**Calculated mean nearest-neighbour distance and surface energy for films with (001) faces**

Calculations with PET-OMAD-S, performed in UPET, provide the mean nearest-neighbour distance and surface energy of the 6 films with (001) faces tabulated below.

```
crystal       crystal structure    film  mean nearest-neighbour distance (Å)  surface energy (J/m²)
ZrTiO4(001)            P2_12_12  11.4 Å                               1.9394                   2.41
CuP2(001)                P2_1/c  10.3 Å                               2.2013                   1.34
PdRuSi2(001)               P2_1  14.2 Å                               2.4151                   1.89
MgSe(001)             rock salt  16.3 Å                               2.6797                   0.37
Al3Ag(001)                 P2/c  12.1 Å                               2.8092                   0.83
YSb(001)              rock salt  18.6 Å                               3.0256                   0.62
```

- The data suggest an inverse link between mean nearest-neighbour distance and surface energy, in the sense that a lower surface energy is mostly found together with a larger mean nearest-neighbour distance.
- The trend does not hold for all pairs. The mean nearest-neighbour distance of PdRuSi2(001) is larger than that of CuP2(001) (2.4151 Å against 2.2013 Å), but its surface energy is higher (1.89 J/m² against 1.34 J/m²).
- Among the entries, YSb(001) has the largest mean nearest-neighbour distance, at 3.0256 Å, and ZrTiO4(001) has the smallest mean nearest-neighbour distance, at 1.9394 Å.